Calculated density, mean nearest-neighbour distance and band gap of crystals that contain zirconium

The table below lists the density, mean nearest-neighbour distance and band gap of 11 crystals that contain zirconium, as calculated with optB88-vdW in CP2K. Calculations such as these cannot tell us whether every crystal listed can actually be made, and some are known only on paper.

| crystal | density (g/cm³) | mean nearest-neighbour distance (Å) | band gap (eV) |
|---|---|---|---|
| Zr2Rh (I4/mcm) | 7.921 | 2.82 | 0.00 |
| ZrHfSi2Ge2 (C2) | 7.364 | 2.71 | 0.00 |
| ZrSiS (P4/nmm) | 4.875 | 2.62 | 0.00 |
| ZrSeS (P-3m1) | 4.620 | 2.61 | 0.57 |
| ZrCl4 (P2/c) | 2.876 | 2.40 | 3.44 |
| Zr3HfC3N (Amm2) | 8.249 | 2.32 | 0.00 |
| BaSrZr2O6 (Fm-3m) | 5.612 | 2.28 | 3.19 |
| Sr2ZrO4 (I4/mmm) | 4.966 | 2.18 | 3.19 |
| ZrHfO4 (P-4m2) | 8.260 | 2.07 | 4.25 |
| ZrTiGe2O6 (R3m) | 4.696 | 1.96 | 2.53 |
| ZrHfSi2O8 (I-4m2) | 5.747 | 1.72 | 4.65 |

Although the mean nearest-neighbour distance of Zr3HfC3N, 2.32 Å, is close to that of BaSrZr2O6, 2.28 Å, their band gaps differ clearly: 0.00 eV against 3.19 eV. The mean nearest-neighbour distance and the band gap tend to move in opposite directions: where the mean nearest-neighbour distance is larger, the band gap is mostly smaller. One exception is ZrCl4. Its mean nearest-neighbour distance of 2.40 Å exceeds the 1.96 Å of ZrTiGe2O6, while its band gap, at 3.44 eV, is larger than that of ZrTiGe2O6, at 2.53 eV. The mean band gap is 3.56 eV among the 5 crystals that contain oxygen and 0.67 eV among the rest.